**Point defects in crystals that contain oxygen and their calculated distance to the site's neighbours and change in volume per atom**

Listed below are 10 point defects in crystals that contain oxygen together with their distance to the site's neighbours and change in volume per atom. These quantities were computed at the r2SCAN level, and the unnamed code was used for all calculations.

```
crystal,crystal structure,defect,mean distance to neighbours (Å),change in volume (%)
Na2MoO4,spinel,"V-doped, cell of 56 atoms",1.7157,-0.46
La4MgS6O,P6_3mc,"Cu-doped, cell of 48 atoms",2.7222,-0.29
MgCu2O3,Pmmn,"N-doped, cell of 48 atoms",1.9758,-0.15
La3SnO3,C2/m,"Bi-doped, cell of 28 atoms",3.8640,0.17
SrCa2Cu3O6,Cmmm,"N-doped, cell of 24 atoms",1.8688,0.56
ZnCdO2,R-3m,"In-doped, cell of 28 atoms",2.2202,1.18
NiO,rock salt,3.7% Au,2.2990,1.54
Ag3SeNO3,R3c,"I-doped, cell of 32 atoms",1.9260,2.44
SiO2,rutile,6.25% Na,2.0317,3.03
ZrO2,P4_2/nmc,"Ba-doped, cell of 48 atoms",2.5817,3.46
```

No clear relation between the change in volume per atom and the distance to the site's neighbours is apparent in this table. The change in volume per atom ranges from -0.46 % for V-doped Na2MoO4 to 3.46 % for Ba-doped ZrO2.